# Worked example on crystals of space group Pmma: formation energy, volume per atom and lattice parameter c

The values in the table were not taken from experiment but calculated with TM in VASP: they gave the formation energy, volume per atom and lattice parameter c of 7 crystals of space group Pmma.

<table>
<tr><th>crystal</th><th>formation energy (eV/atom)</th><th>volume per atom (Å³)</th><th>c (Å)</th></tr>
<tr><td>TiNi</td><td>-0.35</td><td>13.17</td><td>4.581</td></tr>
<tr><td>VPt</td><td>-0.55</td><td>13.93</td><td>4.761</td></tr>
<tr><td>PtW</td><td>-0.22</td><td>15.15</td><td>4.938</td></tr>
<tr><td>TiAl</td><td>-0.38</td><td>15.86</td><td>4.850</td></tr>
<tr><td>NbPt</td><td>-0.64</td><td>16.00</td><td>5.004</td></tr>
<tr><td>TaPt</td><td>-0.60</td><td>16.03</td><td>4.985</td></tr>
<tr><td>TiIn</td><td>-0.19</td><td>18.79</td><td>5.136</td></tr>
</table>

Crystals with a larger lattice parameter c mostly had a larger volume per atom as well, though the tendency was not strict. Comparing PtW with TiAl gave a counterexample. The lattice parameter c of PtW, 4.938 Å, was larger than that of TiAl, 4.850 Å, whereas its volume per atom, 15.15 Å³, was smaller than the 15.86 Å³ found for TiAl. At one end of the range stood TiIn, with a lattice parameter c of 5.136 Å, the largest lattice parameter c in the table. At the other end stood TiNi, with 4.581 Å.